The table lists the densities of states near the Fermi level of 7 crystals of three elements, calculated with LDA+U in GPAW. The crystal structures were relaxed beforehand with a different method, rev-vdW-DF2. Mean atomic mass is derived from the formula, not from the calculations.

```
crystal  structure  DOS within 0.2 eV of the Fermi level (states/eV per atom)  mean atomic mass (u)
NiSiH6      P4/mmm                                                       0.14                 11.60
MgCuO2        P4mm                                                       0.17                 29.96
MnGeO2        P4mm                                                       0.25                 39.89
Cu3PbO4         Cm                                                       0.29                 57.73
MgCu3O4       Amm2                                                       0.34                 34.87
Cu3GeO4         Cm                                                       0.45                 40.91
NiSiBr6     P4/mmm                                                       0.58                 70.78
```

Of all entries, NiSiBr6 has the highest density of states near the Fermi level (0.58 states/eV per atom). The lowest belongs to NiSiH6 (0.14 states/eV per atom). Most crystals with a higher mean atomic mass also show a higher density of states near the Fermi level. The tendency does not hold for MnGeO2 and MgCu3O4. Although MnGeO2 has the higher mean atomic mass, 39.89 u against 34.87 u, its density of states near the Fermi level of 0.25 states/eV per atom is lower than the 0.34 states/eV per atom of MgCu3O4.